A look at band gap, formation energy and mean nearest-neighbour distance in crystals of space group P-1

None of the values below were measured. The band gap, formation energy and mean nearest-neighbour distance of these 11 crystals of space group P-1 were calculated with PBE+D3(BJ) in VASP.

```
crystal,band gap (eV),formation energy (eV/atom),mean nearest-neighbour distance (Å)
LiBH8O7,4.029,-1.2962,1.139
NaBH8O7,3.984,-1.2815,1.153
KBH8O7,3.931,-1.2789,1.169
RbBH8O7,3.881,-1.2772,1.188
P2S3,1.710,-0.2153,2.133
Sn3Se4S2,0.565,-0.4194,2.647
MnS2,0.227,-0.6920,2.212
AgAsCl4,0.000,-0.4405,2.455
Sb4Te3Se3,0.000,-0.1795,2.881
Pt2Se3S,0.000,-0.3941,2.462
PtSeS,0.000,-0.4144,2.437
```

By and large, the larger the mean nearest-neighbour distance, the higher the formation energy. Not every pair fits. With a mean nearest-neighbour distance of 2.647 Å, Sn3Se4S2 is ahead of P2S3 at 2.133 Å, but its formation energy of -0.4194 eV/atom is lower than the -0.2153 eV/atom of P2S3. Calculations with PBE+D3(BJ) generally underestimate band gaps compared with measurement. Some of these crystals exist only on paper, and calculations of this kind cannot show which of them can be made.